Calculations with rev-vdW-DF2 in VASP provided the density, mean nearest-neighbour distance and net spin moment per atom of 12 crystals of three elements, which are listed in the table below. The mean atomic mass requires no calculation, since it is determined by the formula alone.

```json
[
  {"crystal": "CoNiBr4", "structure": "P2/m", "mean atomic mass (u)": 72.87, "density (g/cm³)": 5.218, "mean nearest-neighbour distance (Å)": 2.5372, "net moment per atom (μB)": 0.8},
  {"crystal": "CoSnO3", "structure": "R-3", "mean atomic mass (u)": 45.13, "density (g/cm³)": 6.545, "mean nearest-neighbour distance (Å)": 2.0439, "net moment per atom (μB)": 0.0},
  {"crystal": "CaZrCo10", "structure": "P6/mmm", "mean atomic mass (u)": 60.05, "density (g/cm³)": 7.674, "mean nearest-neighbour distance (Å)": 2.4541, "net moment per atom (μB)": 1.1},
  {"crystal": "CuGeO2", "structure": "Cm", "mean atomic mass (u)": 42.04, "density (g/cm³)": 5.955, "mean nearest-neighbour distance (Å)": 1.9416, "net moment per atom (μB)": 0.1},
  {"crystal": "CrNiO4", "structure": "Amm2", "mean atomic mass (u)": 29.11, "density (g/cm³)": 4.683, "mean nearest-neighbour distance (Å)": 1.8478, "net moment per atom (μB)": 0.3},
  {"crystal": "Re4Te7Se", "structure": "P3m1", "mean atomic mass (u)": 143.08, "density (g/cm³)": 9.422, "mean nearest-neighbour distance (Å)": 2.6753, "net moment per atom (μB)": 0.1},
  {"crystal": "V2SbTe2", "structure": "P6_3/mmc", "mean atomic mass (u)": 95.77, "density (g/cm³)": 6.823, "mean nearest-neighbour distance (Å)": 2.7007, "net moment per atom (μB)": 0.6},
  {"crystal": "MnCrCl6", "structure": "R3", "mean atomic mass (u)": 39.95, "density (g/cm³)": 3.017, "mean nearest-neighbour distance (Å)": 2.3422, "net moment per atom (μB)": 0.1},
  {"crystal": "MnSiCl6", "structure": "R3", "mean atomic mass (u)": 36.97, "density (g/cm³)": 2.699, "mean nearest-neighbour distance (Å)": 2.2698, "net moment per atom (μB)": 0.6},
  {"crystal": "MnGa2S4", "structure": "R3m", "mean atomic mass (u)": 46.09, "density (g/cm³)": 3.777, "mean nearest-neighbour distance (Å)": 2.3252, "net moment per atom (μB)": 0.6},
  {"crystal": "FeB2N3", "structure": "R32", "mean atomic mass (u)": 19.91, "density (g/cm³)": 3.683, "mean nearest-neighbour distance (Å)": 1.5141, "net moment per atom (μB)": 0.2},
  {"crystal": "CrAsSe3", "structure": "C2/m", "mean atomic mass (u)": 72.77, "density (g/cm³)": 5.347, "mean nearest-neighbour distance (Å)": 2.5173, "net moment per atom (μB)": 0.5}
]
```

The mean atomic mass and the mean nearest-neighbour distance tend to rise together: where the mean atomic mass is higher, the mean nearest-neighbour distance is mostly larger too. The comparison of CoSnO3 with MnCrCl6 departs from the trend: the mean atomic mass is 45.13 u for CoSnO3 and 39.95 u for MnCrCl6, but the mean nearest-neighbour distance is 2.0439 Å and 2.3422 Å, so CoSnO3 has the smaller value. Of all entries, V2SbTe2 shows the largest mean nearest-neighbour distance and FeB2N3 the smallest, with values of 2.7007 Å and 1.5141 Å.